### Calculated Fermi velocity and density of states near the Fermi level for crystals that contain nickel

We calculated the Fermi velocity and density of states near the Fermi level of 10 crystals that contain nickel. The method was PW91. The program was SIESTA. The results are collected in the table below. All structures had been relaxed in advance. That relaxation used PBE, a different method. The mean atomic mass is not a calculated result. It follows directly from the chemical formula.

| crystal | structure | mean Fermi velocity (×10⁵ m/s) | DOS within 0.2 eV of the Fermi level (states/eV per atom) | mean atomic mass (u) |
|---|---|---|---|---|
| MnCoNi2 | Pmmm | 2.997 | 0.8 | 57.81 |
| MnAlNiSn | F-43m | 3.267 | 0.6 | 64.83 |
| FeNiPdIr | Pmmm | 3.397 | 0.9 | 103.29 |
| VNiPt | Imm2 | 3.488 | 0.8 | 101.57 |
| ZnCdFeNi | Pmm2 | 3.516 | 0.6 | 73.08 |
| TiCdNiCu | P4mm | 4.168 | 0.5 | 70.63 |
| Ni3Sn | Fm-3m | 4.503 | 0.7 | 73.70 |
| MnGaNiSn | F-43m | 4.726 | 0.4 | 75.52 |
| MnInNiSn | F-43m | 5.036 | 0.4 | 86.79 |
| LiInCdNi | F-43m | 8.497 | 0.4 | 73.22 |

Let us start with the Fermi velocity. LiInCdNi has the highest Fermi velocity in the table, at 8.497 ×10⁵ m/s. MnCoNi2 has the lowest, at 2.997 ×10⁵ m/s. A pattern appears when we sort by density of states near the Fermi level. As the density of states near the Fermi level becomes higher, the Fermi velocity mostly becomes lower. Some crystals may break the pattern. Here is one exception. The density of states near the Fermi level of VNiPt is 0.8 states/eV per atom, and that of MnAlNiSn is 0.6 states/eV per atom. So VNiPt has the higher density of states near the Fermi level. But the Fermi velocity of VNiPt is higher: 3.488 ×10⁵ m/s, compared with 3.267 ×10⁵ m/s for MnAlNiSn. Now split the table into two groups. 3 crystals contain cadmium. Their mean Fermi velocity is 5.394 ×10⁵ m/s. The remaining crystals have a mean Fermi velocity of 3.916 ×10⁵ m/s.